**Calculated density of states near the Fermi level, net spin moment per atom and work function of films with (111) faces**

The following table presents calculated values of the density of states near the Fermi level, net spin moment per atom and work function for 13 films with (111) faces. The calculations were performed in VASP with PBEsol.

| crystal | crystal structure | film | DOS within 0.2 eV of the Fermi level (states/eV per atom) | net moment per atom (μB) | work function (eV) |
|---|---|---|---|---|---|
| Mn3Ge(111) | Cu3Au type | 4.1 Å | 1.0 | 0.68 | 4.80 |
| La2MnGa6(111) | – | 10 Å, Ga at the surface | 0.6 | 0.22 | 3.91 |
| GdPt3(111) | Cu3Au type | 4.7 Å | 1.1 | 1.76 | 4.00 |
| LaGdPt6(111) | – | 9 Å, La at the surface | 0.9 | 0.89 | 3.56 |
| Fe3Ge(111) | – | 8 Å, Fe at the surface | 0.7 | 1.66 | 4.77 |
| Fe(111) | – | 12 Å, Fe at the surface | 1.2 | 2.27 | 4.06 |
| CoCu3(111) | Cu3Au type | 8.2 Å | 1.2 | 0.33 | 4.99 |
| MnPt3(111) | – | 9 Å, Mn at the surface | 1.0 | 1.09 | 5.33 |
| FeCu(111) | – | 8 Å, Fe at the surface | 1.0 | 1.29 | 5.24 |
| CuRu3(111) | Cu3Au type | 4.3 Å | 1.4 | 0.26 | 5.24 |
| ZrTi(111) | – | 10 Å, Ti at the surface | 1.6 | 0.52 | 3.94 |
| FeRu(111) | – | 8 Å, Ru at the surface | 1.2 | 0.57 | 5.17 |
| TiAg3(111) | Cu3Au type | 9.4 Å | 1.2 | 0.50 | 4.36 |

Among these crystals, the work function is largest for MnPt3(111) (5.33 eV) and smallest for LaGdPt6(111) (3.56 eV). The density of states near the Fermi level does not appear to follow the work function in any consistent way across this set of crystals. With values of 3.91 eV and 3.94 eV, La2MnGa6(111) and ZrTi(111) are nearly alike in work function, whereas their density of states near the Fermi level of 0.6 states/eV per atom and 1.6 states/eV per atom sets them clearly apart.